Point defects in crystals that contain tungsten and their substitution energy, change in volume per atom and distance to the site's neighbours

For 10 point defects in crystals that contain tungsten, the substitution energy, change in volume per atom and distance to the site's neighbours were calculated with MACE-MPA-0, using MACE 0.3.16, and the results are collected in the following table.

| crystal | crystal structure | defect | substitution energy (eV) | change in volume (%) | mean distance to neighbours (Å) |
|---|---|---|---|---|---|
| W4MoN5 | P-6m2 | Bi-doped, cell of 40 atoms | 3.5 | 9.6 | 2.80 |
| Ti2WMoSi4 | Pmm2 | Pb-doped, cell of 32 atoms | 2.8 | 2.9 | 2.92 |
| W2MoN3 | P-6m2 | Ta-doped, cell of 24 atoms | -1.5 | 0.9 | 2.21 |
| W3MoSi8 | P2/m | Ge-doped, cell of 24 atoms | 0.7 | 0.7 | 2.65 |
| Hf3Al2W3C4 | P3m1 | Y-doped, cell of 48 atoms | 1.2 | 0.7 | 2.38 |
| W | bcc | Cd-doped, cell of 32 atoms | 2.4 | 0.7 | 2.81 |
| TiAl2W3C2 | P3m1 | Mo-doped, cell of 32 atoms | -0.4 | 0.0 | 2.11 |
| WSBr | F-43m | V-doped, cell of 24 atoms | -1.5 | 0.0 | 2.36 |
| Al5CuWMo | P4/mmm | Ni-doped, cell of 32 atoms | 0.1 | -0.1 | 2.67 |
| WMoSi4 | P4/mmm | Mn-doped, cell of 24 atoms | 0.5 | -1.2 | 2.58 |

The distance to the site's neighbours ranges from 2.11 Å for Mo-doped TiAl2W3C2 to 2.92 Å for Pb-doped Ti2WMoSi4. On the whole, the crystals with the larger distance to the site's neighbours are also those with the higher substitution energy. An exception is Ni-doped Al5CuWMo. Its distance to the site's neighbours of 2.67 Å exceeds the 2.38 Å of Y-doped Hf3Al2W3C4, but its substitution energy, 0.1 eV, is lower than that of Y-doped Hf3Al2W3C4, 1.2 eV. The defects are neutral, and their energies refer to atoms exchanged with the pure elements.